# Calculated maximum shift of a host atom and defect formation energy of point defects in crystals that contain lead

Calculations with PBE in the unnamed code gave the maximum shift of a host atom and defect formation energy listed here for 8 point defects in crystals that contain lead.

```
crystal,crystal structure,defect,max. shift of a host atom (Å),defect formation energy (eV)
GePb2,I-4m2,"Ge vacancy, cell of 29 atoms",0.82,0.67
Pb3Se2S,Immm,"S interstitial, cell of 31 atoms",1.00,1.06
CdPbTe2,R-3m,"Pb interstitial, cell of 29 atoms",2.79,1.29
Ge3Pb,P-4m2,"Ge vacancy (next to 4 Ge), cell of 31 atoms",0.63,1.46
SnPbTeS,R3m,"Te-on-Sn antisite, cell of 28 atoms",0.47,1.62
InPt5Pb,P4/mmm,"In vacancy, cell of 27 atoms",0.11,2.49
Ba3HfPb2O9,P4/mmm,"Hf-on-Ba antisite (site 2 of 2), cell of 30 atoms",0.53,3.85
BaNb2PbO6,P4/mmm,"O vacancy (site 2 of 2), cell of 29 atoms",0.49,4.80
```

As a tendency, crystals with a larger maximum shift of a host atom showed a lower defect formation energy. One exception was the Pb interstitial in CdPbTe2: its maximum shift of a host atom was larger than that of the Ge vacancy in GePb2 (2.79 Å against 0.82 Å), yet its defect formation energy was higher (1.29 eV against 0.67 eV). The Hf-on-Ba antisite in Ba3HfPb2O9 and the Te-on-Sn antisite in SnPbTeS likewise departed from the tendency. With 0.53 Å, the Hf-on-Ba antisite in Ba3HfPb2O9 had a larger maximum shift of a host atom than the Te-on-Sn antisite in SnPbTeS, which had 0.47 Å, but the defect formation energy of the Hf-on-Ba antisite in Ba3HfPb2O9 (3.85 eV) was higher than that of the Te-on-Sn antisite in SnPbTeS (1.62 eV). The lowest defect formation energy in the table belonged to the Ge vacancy in GePb2 (0.67 eV), the highest to the O vacancy in BaNb2PbO6 (4.80 eV).